Here you will find 8 phosphorus-doped crystals, each with its substitution energy, gap between filled and empty levels and maximum atomic spin moment. None of these values are measured. They come from PBE calculations run in VASP.

| crystal | crystal structure | defect | substitution energy (eV) | gap between filled and empty levels (eV) | max. spin moment of an atom (μB) |
|---|---|---|---|---|---|
| CrSi2 | P6_422 | P-doped, cell of 27 atoms | 0.84 | 0.000 | 0.3 |
| CrAgSeS | R3m | P-doped, cell of 28 atoms | 0.72 | 0.000 | 2.9 |
| TaNbO5 | P2/m | P-doped, cell of 28 atoms | 6.78 | 0.260 | 0.3 |
| GeSe2 | I-42d | P-doped, cell of 24 atoms | 1.50 | 0.437 | 0.3 |
| Al2SeS | – | P-doped, sheet, cell of 36 atoms | 1.81 | 0.404 | 0.2 |
| HfSiC2 | P3m1 | P-doped, cell of 32 atoms | 1.75 | 0.000 | 0.1 |
| MgO | R-3m | P-doped, −2.4% biaxial strain in the (111) plane, cell of 32 atoms | 10.24 | 0.000 | 0.3 |
| PtSn2Se2S4 | – | P-doped, sheet, cell of 27 atoms | 1.18 | 0.333 | 0.3 |

We see no clear connection between the maximum atomic spin moment and the gap between filled and empty levels of these crystals. Averaging the gap between filled and empty levels over the 4 crystals that contain selenium gives 0.293 eV. The same average over the other crystals gives 0.065 eV.